Computed volume per atom, density and formation energy of crystals that contain carbon

For 14 crystals that contain carbon, the table gives the volume per atom, density and formation energy as calculated with PBEsol. The calculations were run in VASP. I added the mean atomic mass for comparison. It comes from the formula, not from the calculations.

```
crystal    structure  volume per atom (Å³)  mean atomic mass (u)  density (g/cm³)  formation energy (eV/atom)
ZnCo2C       Heusler                   9.4                 48.81              8.6                       0.860
Nb6WC2N5        P3m1                  10.7                 59.67              9.2                      -0.951
CrMoC          I-4m2                  10.9                 53.32              8.1                      -0.022
TaNb4C5         C2/m                  11.0                 61.26              9.3                      -0.651
ZrMoCN         P-3m1                  11.3                 53.30              7.8                      -0.536
Si4SnC5          R3m                  11.4                 29.11              4.2                       0.043
Ti5NbC2N2         C2                  11.5                 38.43              5.6                      -1.172
TaSiC2           R3m                  12.2                 58.26              7.9                       0.091
TiNb3C2           Cm                  13.5                 58.43              7.2                      -0.601
Dy2CF2         P-3m1                  14.6                 75.00              8.6                      -2.366
Si2Ge2SnC      I-4m2                  18.8                 55.36              4.9                       0.404
Si8SnC           R3m                  19.2                 35.54              3.1                       0.284
CsCSN           Pnma                  25.6                 47.75              3.1                      -0.470
RbIn3C5         Amm2                  26.3                 54.44              3.4                       0.869
```

On the whole, the density tends to be lower where the volume per atom is larger. Compare Dy2CF2 and Si4SnC5: the volume per atom is larger for Dy2CF2 (14.6 Å³, against 11.4 Å³), but the density is higher (8.6 g/cm³, against 4.2 g/cm³). The mean atomic mass explains why Dy2CF2 comes out denser than Si4SnC5 despite its larger volume per atom. Its atoms weigh 75.00 u on average, while those of Si4SnC5 weigh 29.11 u.